## Table of crystals that contain aluminium with effective hole mass and band gap

What follows is a table of 8 crystals that contain aluminium. The effective hole mass and band gap in it were calculated at the HSE06 level with the unnamed code. Before these calculations, the structures had been relaxed with a different method, r2SCAN. The mean atomic mass is listed for reference. It is fixed by the composition, not computed.

```
crystal      structure  hole mass (mₑ)  mean atomic mass (u)  band gap (eV)
AlGa2In2As5      I-4m2           0.140                  77.1           1.09
AlAs          wurtzite           0.317                  51.0           2.39
AlGaSbAs          P3m1           0.173                  73.3           0.37
Al4CdAs4Te         R3m           0.376                  64.8           1.43
AlGa2InSb4        P3m1           0.116                  96.0           0.59
Al3SbAsP          P3m1           0.258                  51.4           1.12
Al5AsP3N           R3m           0.358                  31.7           0.71
Al6SbAs3P2        P3m1           0.289                  47.5           1.13
```

In this set, Al4CdAs4Te has the largest effective hole mass, 0.376 mₑ, and AlGa2InSb4 the smallest, 0.116 mₑ. Looking down the columns, crystals with a higher mean atomic mass usually show a smaller effective hole mass. Al4CdAs4Te and Al6SbAs3P2 go against the trend. The mean atomic mass is higher for Al4CdAs4Te (64.8 u versus 47.5 u), but the effective hole mass of Al4CdAs4Te (0.376 mₑ) is larger than that of Al6SbAs3P2 (0.289 mₑ). Splitting the table helps here: 3 crystals contain gallium, with a mean effective hole mass of 0.143 mₑ, while the others average 0.320 mₑ.